Shear modulus, formation energy, Poisson's ratio and volume per atom across crystals of space group P3m1

Here are the shear modulus, formation energy, Poisson's ratio and volume per atom of 15 crystals of space group P3m1, as obtained from PET-MAD-S 1.6 calculations with UPET.

| crystal | shear modulus (GPa) | formation energy (eV/atom) | Poisson's ratio | volume per atom (Å³) |
|---|---|---|---|---|
| SiSn2Pb | 17.90 | 0.222 | 0.32 | 32.645 |
| LiInTe2 | 8.97 | -0.729 | 0.33 | 32.843 |
| Ga3In2AuSb6 | 18.80 | -0.139 | 0.33 | 30.868 |
| Hf2TiC2N | 173.27 | -1.416 | 0.20 | 11.492 |
| Al2GaP2N | 57.52 | -0.579 | 0.26 | 16.902 |
| SiPbC2 | 89.91 | 0.842 | 0.24 | 14.201 |
| Al6SbAs3N2 | 30.44 | -0.429 | 0.33 | 19.186 |
| Ga3InSb2As2 | 29.08 | -0.253 | 0.27 | 27.281 |
| Al3InB2N6 | 53.70 | -0.857 | 0.38 | 9.759 |
| Zn3Te2Se | 25.77 | -0.664 | 0.28 | 26.566 |
| Cd6TeSe3S2 | 15.49 | -0.735 | 0.36 | 28.572 |
| TaV2CN2 | 225.13 | -1.014 | 0.19 | 9.513 |
| GePbC2 | 86.78 | 1.060 | 0.23 | 15.109 |
| SnPbC2 | 71.46 | 1.092 | 0.19 | 17.295 |
| Ge8Sn4Te8SeS3 | 20.16 | -0.158 | 0.21 | 27.647 |

Replacing one element by the next one down its group decreases the Poisson's ratio at each step: SiPbC2 0.24, GePbC2 0.23, SnPbC2 0.19. There is a tendency for the Poisson's ratio to be lower where the shear modulus is higher. The trend breaks for Al3InB2N6 and SiSn2Pb. Although Al3InB2N6 has the higher shear modulus of the two (53.70 GPa and 17.90 GPa), its Poisson's ratio is higher, at 0.38 against 0.32.